For each of 12 point defects in crystals that contain copper, the workflow calculated the change in volume per atom and substitution energy with PBE, using GPAW 26.7.0. The results are collected in the following table.

| crystal | crystal structure | defect | change in volume (%) | substitution energy (eV) |
|---|---|---|---|---|
| Cu2ZnSnS4 | I-4 | Nb-doped, cell of 32 atoms | -0.770 | -0.6 |
| Be2Cu | cubic Laves | Ni-doped, cell of 24 atoms | -0.899 | -0.7 |
| Al2Cu | CdI2 type | Si-doped, cell of 27 atoms | -0.799 | 0.5 |
| AlInCu2S4 | I-4 | Pb-doped, cell of 32 atoms | 5.474 | 1.9 |
| MgCuP | Pnma | Ni-doped, cell of 24 atoms | -1.237 | -0.4 |
| Cu2HgSiSe4 | I-4 | Bi-doped, cell of 32 atoms | 3.523 | 1.0 |
| Li5CuCl6 | P3m1 | Na-doped, cell of 36 atoms | 1.973 | 0.3 |
| Cu | fcc | Ni-doped, cell of 27 atoms | -0.370 | -0.1 |
| Al4CuIr | I422 | Ni-doped, cell of 24 atoms | -0.423 | 0.6 |
| Al3CuRu | I4mm | Pb-doped, cell of 25 atoms | 3.909 | 2.5 |
| Cu3Pd | Cu3Au type | Pt-doped, cell of 32 atoms | 0.069 | -0.1 |
| CuI | zinc blende | Se-doped, cell of 32 atoms | -1.747 | 0.1 |

Of the crystals in the table, Pb-doped AlInCu2S4 has the largest change in volume per atom, at 5.474 %, and Se-doped CuI the smallest change in volume per atom, at -1.747 %. As a broad tendency, the crystals with a larger change in volume per atom are also the ones with a higher substitution energy, though not in every case. One exception is Nb-doped Cu2ZnSnS4 compared with Se-doped CuI. Although the change in volume per atom of Nb-doped Cu2ZnSnS4 is larger, at -0.770 % against -1.747 %, its substitution energy of -0.6 eV is lower than the 0.1 eV of Se-doped CuI.